# Notes on change in volume per atom and density of states near the Fermi level in point defects in crystals that contain molybdenum

Table of change in volume per atom and density of states near the Fermi level, calculated with r2SCAN in the unnamed plane-wave code, covering 17 point defects in crystals that contain molybdenum.

| crystal | crystal structure | defect | change in volume (%) | DOS within 0.4 eV of the Fermi level (states/eV per atom) |
|---|---|---|---|---|
| WMo7N8 | Pmm2 | 12.5% P | 5.790 | 0.413 |
| TiW2MoO8 | Cm | 12.5% N | 5.083 | 0.163 |
| MoP | WC type | La-doped, cell of 36 atoms | 4.035 | 0.414 |
| MoN | WC type | As-doped, cell of 36 atoms | 3.935 | 0.509 |
| Mo | bcc | 6.25% Sr | 3.387 | 0.610 |
| Ta2WMoC4 | Amm2 | P-doped, cell of 24 atoms | 3.325 | 0.470 |
| MoSi5C6 | Cm | P-doped, cell of 36 atoms | 2.737 | 0.133 |
| WMo3N4 | Cm | Sn-doped, cell of 32 atoms | 1.730 | 0.353 |
| Ta2NbWMo2 | Cmm2 | Sn-doped, cell of 24 atoms | 0.821 | 0.650 |
| MoSi2 | I4/mmm | Al-doped, cell of 27 atoms | 0.590 | 0.195 |
| PtMo3 | Pm-3n | Au-doped, cell of 32 atoms | 0.306 | 0.953 |
| ReMoTe2S2 | Imm2 | As-doped, cell of 24 atoms | 0.278 | 0.443 |
| ZrMoN2 | P-6m2 | C-doped, cell of 36 atoms | 0.143 | 0.425 |
| Mo3Ge | Pm-3n | 8.33% W | 0.078 | 0.471 |
| Al5Mo | P6_322 | Ge-doped, cell of 36 atoms | 0.018 | 0.193 |
| W3Mo2 | I4/mmm | Ti-doped, cell of 25 atoms | -0.184 | 0.432 |
| W2MoN3 | Cm | V-doped, cell of 36 atoms | -0.830 | 0.509 |

The change in volume per atom does not follow the density of states near the Fermi level in any obvious way across these crystals. Of all entries, Au-doped PtMo3 shows the highest density of states near the Fermi level (0.953 states/eV per atom) and P-doped MoSi5C6 the lowest (0.133 states/eV per atom). P-doped Ta2WMoC4 and Mo3Ge with 8.33% W have nearly the same density of states near the Fermi level (0.470 states/eV per atom and 0.471 states/eV per atom) but clearly different changes in volume per atom (3.325 % and 0.078 %).